### Calculated volume per atom and density of crystals of four elements

Below are 10 crystals of four elements. Their volume per atom and density were calculated with r2SCAN. The program was the unnamed code. The mean atomic mass was not calculated. It is taken from the formula.

```
crystal,volume per atom (Å³),density (g/cm³),mean atomic mass (u)
Ti2NbAlC2 (P3m1),12.95,5.123,39.94
YScGa6N8 (C2/m),10.51,6.561,41.52
Ti2NiSi2Ge (C2),14.15,5.541,47.20
Co3PdSi2Ge2 (Pm),12.97,7.755,60.58
GaAgBrN (R3m),17.25,6.534,67.88
Zr2Ta3NbN6 (P-6m2),11.02,11.330,75.19
NbWCN (P3m1),10.69,11.752,75.69
KLaSn2Se6 (P4/mmm),29.16,5.063,88.93
Cs2YAgBr6 (Fm-3m),35.72,4.379,94.20
GePbTeSe (P4/mmm),29.03,6.956,121.60
```

As a rule, a larger volume per atom goes with a lower density in this table. Not every pair follows the trend. For GePbTeSe, the volume per atom is 29.03 Å³ and the density is 6.956 g/cm³. For Ti2NbAlC2, they are 12.95 Å³ and 5.123 g/cm³. So GePbTeSe has the larger volume per atom but the higher density. The atoms of GePbTeSe take up more room than those of Ti2NbAlC2. Yet GePbTeSe has the higher density. The reason is the mean atomic mass: 121.60 u for GePbTeSe, 39.94 u for Ti2NbAlC2. The heavier atoms more than make up for the extra volume.